Computed band gaps for crystals of space group P6_3mc

Using LDA in PySCF 2.15.1, we calculated the band gaps of 8 crystals of space group P6_3mc, and the results are listed below. The geometries come from an earlier relaxation with r2SCAN+D3(BJ). Unlike the other columns, the mean atomic mass comes straight from the formula rather than from the calculations.

```json
[
  {"crystal": "SnS2", "mean atomic mass (u)": 60.9, "band gap (eV)": 1.00},
  {"crystal": "WSeS", "mean atomic mass (u)": 98.3, "band gap (eV)": 0.90},
  {"crystal": "Ag2IBr", "mean atomic mass (u)": 105.6, "band gap (eV)": 0.89},
  {"crystal": "WTeSe", "mean atomic mass (u)": 130.1, "band gap (eV)": 0.76},
  {"crystal": "MoSeS", "mean atomic mass (u)": 69.0, "band gap (eV)": 0.76},
  {"crystal": "SnSeS", "mean atomic mass (u)": 76.6, "band gap (eV)": 0.63},
  {"crystal": "MoTeS", "mean atomic mass (u)": 85.2, "band gap (eV)": 0.42},
  {"crystal": "MoPI", "mean atomic mass (u)": 84.6, "band gap (eV)": 0.00}
]
```

No clear pattern connects band gap with mean atomic mass across the table. On average, the band gap is 0.39 eV for the 3 crystals that contain molybdenum, and 0.84 eV for the others. The largest band gap in the table belongs to SnS2 (1.00 eV). The smallest band gap belongs to MoPI (0.00 eV).